Below are the band gap and ionisation energy of 11 films with (110) faces. They were calculated with GPAW, using LDA.

| crystal | crystal structure | film | band gap (eV) | ionisation energy (eV) |
|---|---|---|---|---|
| GaSb(110) | zinc blende | 12.8 Å | 0.43 | 4.540 |
| InCuTe2(110) | I-42d | 6.5 Å | 0.16 | 4.976 |
| AlAs(110) | zinc blende | 10.0 Å | 0.72 | 5.520 |
| ZnSnP2(110) | I-42d | 3.9 Å | 1.04 | 5.530 |
| CsRb2Cl3(110) | – | 8 Å, Rb at the surface | 4.15 | 5.833 |
| SnS2(110) | I-42d | 5.7 Å | 1.68 | 6.008 |
| AgGaS2(110) | I-42d | 4.0 Å | 2.44 | 6.485 |
| LiCl(110) | rock salt | 9.0 Å | 4.92 | 6.707 |
| Si4SeO7(110) | – | 12 Å, Se at the surface | 2.44 | 6.758 |
| Ta2O5(110) | Cmmm | 11.0 Å | 2.33 | 6.802 |
| CdF2(110) | fluorite | 9.4 Å | 2.85 | 7.585 |

Of all entries, the ionisation energy of CdF2(110) was highest (7.585 eV), and that of GaSb(110) was lowest (4.540 eV). Crystals with a larger band gap mostly had a higher ionisation energy as well. Against this tendency, the ionisation energy of CsRb2Cl3(110) (5.833 eV) was lower than that of Ta2O5(110) (6.802 eV), even though its band gap was larger (4.15 eV against 2.33 eV).